This entry collects the band gap, mean nearest-neighbour distance and density of 8 crystals of space group P4/nmm. The values are results of WC calculations performed with GPAW.

```
crystal  band gap (eV)  mean nearest-neighbour distance (Å)  density (g/cm³)
Bi                0.00                                 3.23             10.4
RbMnBi            0.00                                 3.11              5.9
KMgP              1.76                                 2.88              2.1
KMgBi             0.53                                 3.21              4.6
KMgSb             1.35                                 3.14              3.3
TiAl              0.00                                 2.81              3.8
PtRu              0.00                                 2.65             17.2
KMgAs             1.21                                 2.96              2.9
```

Crystals with a higher density tend, on the whole, to have a smaller band gap. The tendency does not hold for KMgBi and TiAl. With a density of 4.6 g/cm³, KMgBi lies above TiAl at 3.8 g/cm³, yet the band gap of KMgBi is larger, with 0.53 eV against 0.00 eV.

Of the crystals listed, 4 contain potassium. Their mean band gap is 1.21 eV, compared with 0.00 eV for the others. The band gap follows no uniform trend in the series KMgP 1.76 eV, KMgAs 1.21 eV, KMgSb 1.35 eV, KMgBi 0.53 eV, in which a single element is replaced by the next one down its group.